Each row of the table is one of 8 point defects in crystals that contain lithium, and the columns give its gap between filled and empty levels, defect formation energy and outward shift of the neighbours. The numbers were calculated in VASP 6.6.1 with PBEsol.

```
crystal     crystal structure                                                     defect  gap between filled and empty levels (eV)  defect formation energy (eV)  mean outward shift of neighbours (Å)
SrLiTiH6                F-43m                               Li vacancy, cell of 35 atoms                                     0.000                         2.226                                   0.0
Li3Al2GaO6               C2/m  O vacancy (next to 1 Al, 2 Ga and 3 Li), cell of 35 atoms                                     3.216                         5.502                                   0.0
LiNbO2               P6_3/mmc                                O vacancy, cell of 31 atoms                                     1.149                         5.872                                   0.0
Li2TaNbO6                  R3                  O vacancy (site 2 of 2), cell of 39 atoms                                     0.399                         6.350                                   0.1
LiAuO                    Cmme                                O vacancy, cell of 23 atoms                                     1.413                         2.350                                  -0.2
LiSbSe2                  R-3m                               Sb vacancy, cell of 27 atoms                                     0.000                         1.853                                   0.1
KLiTa2O6                   R3          Li-on-Ta antisite (site 1 of 2), cell of 30 atoms                                     0.000                        11.950                                   0.2
Li2NbBiO6                 R-3                               Li vacancy, cell of 39 atoms                                     0.000                         5.165                                   0.1
```

The gap between filled and empty levels and the outward shift of the neighbours mostly move in opposite directions: a larger gap between filled and empty levels usually comes with a smaller outward shift of the neighbours. The O vacancy in Li2TaNbO6 and the Li vacancy in SrLiTiH6 go against this tendency. The O vacancy in Li2TaNbO6 has the larger gap between filled and empty levels of the two (0.399 eV against 0.000 eV), yet its outward shift of the neighbours (0.1 Å) is larger than that of the Li vacancy in SrLiTiH6 (0.0 Å). The defects are neutral. Their energies are given for atoms exchanged with the pure elements.